Values of density and band gap in a set of crystals of space group Fd-3m

We calculated the density and band gap of 9 crystals of space group Fd-3m with SCAN, using VASP 6.6.1, and list them in the following table.

\begin{tabular}{lrr}
\hline
crystal & density (g/cm³) & band gap (eV) \\
\hline
Pr2V2O7 & 6.21 & 0.000 \\
AlAu & 11.37 & 0.000 \\
LiAl & 1.78 & 0.000 \\
SnSe2 & 5.67 & 0.574 \\
Sn3N4 & 7.41 & 0.822 \\
Zr3N4 & 5.75 & 0.956 \\
Hf3N4 & 10.84 & 1.214 \\
SnS2 & 4.29 & 1.504 \\
Ge3N4 & 6.54 & 2.571 \\
\hline
\end{tabular}

No clear trend connects band gap with density in this set. The 4 crystals that contain nitrogen have a mean band gap of 1.391 eV, the others one of 0.416 eV.